The table lists the maximum atomic spin moment, formation energy and volume per atom of 11 crystals that contain fluorine, as calculated with PBE+U in VASP.

\begin{tabular}{lrrrr}
\hline
crystal & structure & max. spin moment of an atom (μB) & formation energy (eV/atom) & volume per atom (Å³) \\
\hline
MnTl4AgF9 & Pmc2\_1 & 3.00 & -2.144 & 19.24 \\
Tl3CoF6 & I4/mmm & 3.24 & -2.119 & 19.00 \\
CsMnAgF6 & Imma & 3.60 & -2.469 & 17.77 \\
SrCr2F10 & C2 & 2.01 & -3.048 & 17.08 \\
RbFePdF5 & Imma & 3.79 & -2.357 & 16.69 \\
K2CdFeF6 & P4/mmm & 3.77 & -2.750 & 16.37 \\
K3NaCr2F12 & P-4m2 & 2.00 & -2.930 & 15.76 \\
BaVF7 & P2\_1/m & 0.00 & -3.273 & 14.45 \\
Ba2Zn2NiF10 & C2/m & 1.83 & -3.203 & 14.18 \\
BaVCuF7 & C2 & 1.87 & -3.120 & 13.90 \\
NaTiNi2F10 & Fdd2 & 1.63 & -2.790 & 13.70 \\
\hline
\end{tabular}

Of the listed crystals, MnTl4AgF9 has the largest volume per atom, at 19.24 Å³, and NaTiNi2F10 the smallest, at 13.70 Å³. In general, the formation energy is higher where the volume per atom is larger. An exception is seen for BaVF7 and NaTiNi2F10: BaVF7 has the larger volume per atom of the two (14.45 Å³ against 13.70 Å³), yet its formation energy is lower (−3.273 eV/atom against −2.790 eV/atom). The 3 crystals that contain barium have a mean volume per atom of 14.18 Å³, against 16.95 Å³ for the remaining crystals.